### Computed formation energy, shear modulus and minimum optical phonon frequency for a set of crystals of space group P2/m

For 9 crystals of space group P2/m, the table reports formation energy, shear modulus and minimum optical phonon frequency as obtained from calculations with PET-OMAD-S. These calculations were carried out in UPET 0.3.1.

```
crystal,formation energy (eV/atom),shear modulus (GPa),min. optical phonon at Γ (cm⁻¹)
ZrPd2PtGe2,-0.5592,23,20.70
HfPd2PtGe2,-0.5434,30,38.38
TiPd2PtGe2,-0.4967,33,36.57
Zn3Ga3Pt4,-0.5339,43,57.67
Si3Ge,0.0080,48,68.19
TiNbMo2,-0.0819,49,155.84
Pt8Si3Ge,-0.6562,54,47.70
TaW3Si8,-0.4532,156,134.44
ZrW2MoN4,-0.7267,188,-180.28
```

Crystals with a higher formation energy tend to have a higher minimum optical phonon frequency. TiPd2PtGe2 runs against this tendency when compared with Pt8Si3Ge. Its formation energy is higher, with -0.4967 eV/atom as opposed to -0.6562 eV/atom. Its minimum optical phonon frequency, however, is lower, with 36.57 cm⁻¹ as opposed to 47.70 cm⁻¹. The mean formation energy is -0.5579 eV/atom over the 5 crystals that contain platinum. Over all other crystals it is -0.3135 eV/atom. A negative value in the phonon table marks an imaginary frequency. Its presence means that this form of the structure is not stable.